Below you will find 9 crystals of three elements. Their mean nearest-neighbour distances were calculated with r2SCAN, and the unnamed code was the program used. Only the mean atomic mass is not calculated here. It is simply derived from the formula of each crystal.

| crystal | structure | mean nearest-neighbour distance (Å) | mean atomic mass (u) |
|---|---|---|---|
| Al3InO6 | Cm | 1.82 | 29.18 |
| Y3AlO6 | R3 | 2.03 | 38.97 |
| LiAgO | R3m | 2.08 | 43.60 |
| Y3AlN4 | R-3m | 2.33 | 43.72 |
| LaWB4 | Cmmm | 2.06 | 61.00 |
| TiAl5Ru6 | Cmmm | 2.58 | 65.77 |
| Y4Sb2Se3 | P-43m | 2.89 | 92.90 |
| Ta4Al3Ru | Im-3m | 2.76 | 113.23 |
| Ba3LaAs2 | Immm | 3.32 | 116.79 |

Next, compare mean nearest-neighbour distance and mean atomic mass. In this table, a larger mean nearest-neighbour distance usually goes along with a higher mean atomic mass. Exceptions do occur, such as LiAgO compared with LaWB4. With 2.08 Å against 2.06 Å, LiAgO has the larger mean nearest-neighbour distance, but its mean atomic mass (43.60 u) is lower than that of LaWB4 (61.00 u). Among these crystals, Ba3LaAs2 has the largest mean nearest-neighbour distance (3.32 Å). The smallest value, 1.82 Å, is found for Al3InO6.